Listed below are 6 films with (001) faces that contain oxygen. For each, the band gap, electron affinity and ionisation energy were obtained by calculation with optB86b-vdW in VASP 6.6.1. The structures used here are those obtained earlier by relaxation with r2SCAN.

| crystal | crystal structure | film | band gap (eV) | electron affinity (eV) | ionisation energy (eV) |
|---|---|---|---|---|---|
| SrWO4(001) | I4_1/a | 11.8 Å | 4.27 | 3.1 | 7.3 |
| Ta2O5(001) | C2/c | 8.0 Å | 3.01 | 5.5 | 8.5 |
| TaInO4(001) | P2/c | 10.3 Å | 2.75 | 4.1 | 6.9 |
| BiVO4(001) | I4_1/a | 5.8 Å | 2.65 | 4.8 | 7.4 |
| TiO2(001) | Pnma | 18.0 Å | 2.57 | 4.2 | 6.8 |
| BaO2(001) | I4/mmm | 16.9 Å | 2.39 | 2.2 | 4.6 |

The band gap ranges from 2.39 eV for BaO2(001) to 4.27 eV for SrWO4(001). Crystals with a larger band gap tend to have a higher ionisation energy as well. An exception is SrWO4(001) compared with Ta2O5(001). Although SrWO4(001) has the larger band gap, 4.27 eV against 3.01 eV, its ionisation energy of 7.3 eV is lower than the 8.5 eV of Ta2O5(001).